# Table: density of states near the Fermi level, mean nearest-neighbour distance, density and formation energy for crystals of space group P4/mmm

Runs with PBE in CP2K 2026.2 give the density of states near the Fermi level, mean nearest-neighbour distance, density and formation energy of 7 crystals of space group P4/mmm shown below.

| crystal | DOS within 0.2 eV of the Fermi level (states/eV per atom) | mean nearest-neighbour distance (Å) | density (g/cm³) | formation energy (eV/atom) |
|---|---|---|---|---|
| Cd2SbI | 0.332 | 3.1082 | 6.4 | -0.1890 |
| CoNiSi2 | 0.580 | 2.4195 | 6.6 | -0.2806 |
| LuGa5Co | 0.300 | 2.6077 | 8.1 | -0.4232 |
| Al5Ni4Pt | 0.429 | 2.5252 | 7.4 | -0.7012 |
| SrAl2PbO6 | 0.628 | 2.0696 | 6.6 | -2.1964 |
| Lu2YAlO6 | 0.943 | 2.2605 | 6.4 | -2.2901 |
| BaCaNb2O6 | 0.261 | 2.1977 | 5.6 | -2.7744 |

A larger mean nearest-neighbour distance mostly goes with a higher formation energy. Exceptions exist, among them LuGa5Co and CoNiSi2. The mean nearest-neighbour distance of LuGa5Co is larger (2.6077 Å versus 2.4195 Å), while its formation energy is lower (-0.4232 eV/atom versus -0.2806 eV/atom). The largest mean nearest-neighbour distance belongs to Cd2SbI (3.1082 Å), the smallest to SrAl2PbO6 (2.0696 Å).